Computed values of minimum direct gap, volume per atom and density for crystals of four elements

The following values of minimum direct gap, volume per atom and density were computed for 17 crystals of four elements. All calculations were performed with r2SCAN in the unnamed plane-wave code.

```
crystal               minimum direct gap (eV)  volume per atom (Å³)  density (g/cm³)
HfTi2Pb3O9 (Pmm2)                        2.63                  13.4            8.585
Hf2NbGaO8 (I-4)                          3.73                  10.7            8.366
Hf2NbAlO8 (I-4)                          3.72                  10.5            7.955
TaNbBi2O10 (Pm)                          0.95                  15.0            6.736
LaSc2BiO6 (R32)                          2.25                  13.2            6.714
LuAlGa2O6 (Cm)                           3.14                  11.8            6.168
NaCa2Ta3O10 (P4/mmm)                     3.07                  14.1            5.924
Y3Sc2InN6 (C2/m)                         1.10                  13.3            5.780
Sr2TiSnO6 (Fm-3m)                        3.59                  12.6            5.748
MgZnCd2Te4 (Amm2)                        1.50                  33.1            5.168
AlGaIn2As4 (Cm)                          0.70                  25.5            5.100
Ga3InSbP3 (Pmm2)                         0.51                  23.5            4.753
Ga3InAsP3 (Amm2)                         1.32                  22.2            4.598
ScInSi2O7 (C2)                           4.31                  11.8            4.209
Cs3La3Si2Cl4 (Cc)                        0.96                  38.5            3.643
KAl4IO6 (P6/mmm)                         2.43                  20.5            2.494
KCSN (Pbcm)                              4.55                  21.0            1.924
```

At one end of the range lies Cs3La3Si2Cl4, whose volume per atom of 38.5 Å³ is the largest in the table. At the other end lies Hf2NbAlO8, with 10.5 Å³. As a rule, though not without exceptions, the minimum direct gap is smaller for those crystals whose volume per atom is larger. An exception to this is found in KCSN and LaSc2BiO6. The volume per atom of KCSN is larger (21.0 Å³ against 13.2 Å³), yet its minimum direct gap is larger, at 4.55 eV compared with 2.25 eV. The same is observed for MgZnCd2Te4 relative to TaNbBi2O10: with 33.1 Å³ against 15.0 Å³, the volume per atom of MgZnCd2Te4 is larger, and yet its minimum direct gap is larger, at 1.50 eV compared with 0.95 eV. Averaged over the 10 crystals that contain oxygen, the volume per atom comes to 13.4 Å³, against 25.3 Å³ for the crystals that do not.